Here we compare 13 crystals that contain silver in terms of their minimum direct gap and volume per atom. The values were computed with r2SCAN, using VASP 6.6.1. The mean atomic mass column needs no calculation, since it is fixed by the formula of each crystal.

```
crystal               mean atomic mass (u)  minimum direct gap (eV)  volume per atom (Å³)
Rb3Ag3As2 (R-3m)                      91.2                    1.649                  30.1
Al2CuAgO4 (P-6m2)                     36.2                    2.311                  10.5
K2YAgBr6 (Fm-3m)                      75.4                    4.136                  34.7
LuAgSe2 (P2_12_12_1)                 110.2                    1.599                  24.0
CuAgO (P4_322)                        62.5                    0.515                  15.4
Ag3AsS3 (C2/c)                        70.7                    2.015                  21.7
LuAgO2 (R-3m)                         78.7                    3.326                  15.7
CuAgC4N6 (Amm2)                       25.3                    2.683                  13.8
AgBiS2 (R-3m)                         95.2                    1.530                  22.2
Cs2AgSbI6 (Fm-3m)                    125.7                    1.655                  43.5
YAgO2 (P6_3/mmc)                      57.2                    3.229                  16.5
InTlAg2S4 (I-4)                       82.9                    0.227                  25.1
Ag2SiO3 (Cmcm)                        48.6                    1.300                  14.3
```

Of the crystals in the table, Cs2AgSbI6 has the largest volume per atom, at 43.5 Å³, and Al2CuAgO4 the smallest, at 10.5 Å³. As a rule, crystals with a larger volume per atom also tend to have a higher mean atomic mass, though the tendency is not strict.

A counterexample is provided by K2YAgBr6 and AgBiS2. With a volume per atom of 34.7 Å³, K2YAgBr6 lies above AgBiS2 at 22.2 Å³, but its mean atomic mass, at 75.4 u, is lower than the 95.2 u found for AgBiS2. A useful split is between the 5 crystals that contain oxygen and the others. The mean volume per atom is 14.5 Å³ for the former and 26.9 Å³ for the latter.